For 11 crystals that contain indium, the table gives the band gaps as calculated with r2SCAN0 in VASP. The crystal structures were relaxed beforehand with r2SCAN, a different method from the one used for these values. The mean atomic mass is not a result of the calculations. It follows directly from the formula.

| crystal | mean atomic mass (u) | band gap (eV) |
|---|---|---|
| Al3In3PN5 (P3m1) | 44 | 0.59 |
| Ga5InN6 (P3m1) | 46 | 2.80 |
| ScInN2 (P4/mmm) | 47 | 2.59 |
| In2BN3 (P3m1) | 47 | 2.13 |
| GaIn4N5 (I-4) | 60 | 1.77 |
| Al3InAs4 (P-43m) | 62 | 3.02 |
| Al2In4SbP5 (Cm) | 66 | 1.75 |
| InS (Pnnm) | 73 | 3.08 |
| In3AsP2 (Cc) | 80 | 1.92 |
| InAgSe2 (I-42d) | 95 | 1.76 |
| Al3In5Te8 (C2) | 105 | 1.16 |

InS has the largest band gap in the table, 3.08 eV, and Al3In3PN5 the smallest, 0.59 eV. For these crystals, the band gap does not follow the mean atomic mass in any clear way. Averaged over the 3 crystals that contain phosphorus, the band gap is 1.42 eV, compared with 2.29 eV for the rest.